## Crystals of four elements, with calculated elastic constant C44, shear modulus and minimum optical phonon frequency

Listed below are 9 crystals of four elements. For each, the elastic constant C44, shear modulus and minimum optical phonon frequency were calculated with PET-MAD-S 1.6+D3(BJ), using UPET 0.3.1.

```
crystal     structure  C44 (GPa)  shear modulus (GPa)  min. optical phonon at Γ (cm⁻¹)
CdHgPCl           R3m          4                   10                               33
Li2AgPSe4       I-42m         15                   13                               39
CdHgSeS          P3m1         12                   15                               30
In8Te2Se5S       P3m1          9                   15                               12
MgBeHgS3         P3m1         16                   21                               16
Zn3CdSeS3        P3m1         21                   26                               37
SrCa2SbN       P4/mmm         40                   48                               85
Si2Ge2SnC        P3m1         47                   55                               70
Zn3Si2GeN6       P31m         81                  101                              151
```

Among these crystals, the elastic constant C44 is highest for Zn3Si2GeN6 (81 GPa). It is lowest for CdHgPCl (4 GPa). As a rule, a higher elastic constant C44 comes with a higher shear modulus. The trend is clear but not strict. Li2AgPSe4 and In8Te2Se5S go against this tendency. Li2AgPSe4 has the higher elastic constant C44 of the two (15 GPa against 9 GPa). Yet its shear modulus is lower (13 GPa against 15 GPa). Among the crystals, 3 contain mercury. Their mean elastic constant C44 is 11 GPa, against 36 GPa for the rest.